This table collects calculated defect formation energy, maximum shift of a host atom and outward shift of the neighbours for 7 palladium vacancies in crystals that contain germanium, obtained with PET-OMAD-S in UPET.

| crystal | crystal structure | defect | defect formation energy (eV) | max. shift of a host atom (Å) | mean outward shift of neighbours (Å) |
|---|---|---|---|---|---|
| LiPd2Ge | Heusler | Pd vacancy, cell of 31 atoms | 1.02 | 0.254 | −0.1 |
| SrPd2Ge2 | I4/mmm | Pd vacancy, cell of 24 atoms | 1.47 | 0.141 | −0.1 |
| Pd6Si2Ge | P3 | Pd vacancy (4-fold site), cell of 26 atoms | 1.52 | 0.250 | −0.1 |
| Pd2Pt2Si3Ge | Pm | Pd vacancy (next to 2 Ge, 4 Pt and 4 Si), cell of 31 atoms | 1.59 | 0.259 | −0.1 |
| PdPtSiGe | Pmc2_1 | Pd vacancy, cell of 31 atoms | 2.01 | 0.313 | −0.1 |
| PdGe | Pnma | Pd vacancy, cell of 31 atoms | 0.65 | 0.210 | −0.1 |
| PdPtGe | P-62m | Pd vacancy, cell of 26 atoms | 0.94 | 0.137 | 0.0 |

In general, the maximum shift of a host atom is larger where the defect formation energy is higher. The tendency does not hold for the Pd vacancy in SrPd2Ge2 and the Pd vacancy in LiPd2Ge. Although the Pd vacancy in SrPd2Ge2 has a higher defect formation energy, 1.47 eV against 1.02 eV, its maximum shift of a host atom of 0.141 Å is smaller than the 0.254 Å of the Pd vacancy in LiPd2Ge.

Every defect carries no charge. The reference for exchanged atoms is the pure elements.